**Comparing degree of spin polarisation near the Fermi level, band gap and maximum atomic spin moment across crystals that contain oxygen**

The following table covers 16 crystals that contain oxygen. It shows their calculated degree of spin polarisation near the Fermi level, band gap and maximum atomic spin moment, obtained with r2SCAN in GPAW.

```
crystal,structure,degree of spin polarisation (%),band gap (eV),max. spin moment of an atom (μB)
VO2,P4_2/mnm,100.0,0.0,1.09
Sr2FeWO6,Fm-3m,100.0,0.0,3.81
La2TiCoO6,Fm-3m,100.0,0.0,2.64
Ba2CoWO6,Fm-3m,100.0,0.0,2.66
BaSrHfVO6,F-43m,100.0,0.0,0.98
FeCO3,R-3c,100.0,0.0,3.56
RbV2BiO6,I-42m,100.0,0.0,1.06
NiBiO3,R3m,98.6,0.0,1.05
NbVO4,Cmmm,92.5,0.0,1.75
Sc3TiO6,P-62m,64.2,0.0,0.48
BaHfFe2O6,P4/mmm,60.6,0.0,3.51
NbFePb2O6,P4/mmm,59.0,0.0,4.04
Cu3BiO4,I-42m,55.7,0.0,0.34
BaFe2SnO6,P4/mmm,41.7,0.0,3.42
SrTiRu2O6,P4/mmm,15.1,0.0,1.06
CrSO6,P4/mmm,4.6,0.0,1.28
```

The maximum atomic spin moment and the degree of spin polarisation near the Fermi level show no clear relation in this table. These results come from calculations alone. They do not show that all of the crystals can be made, and some have only ever existed on paper.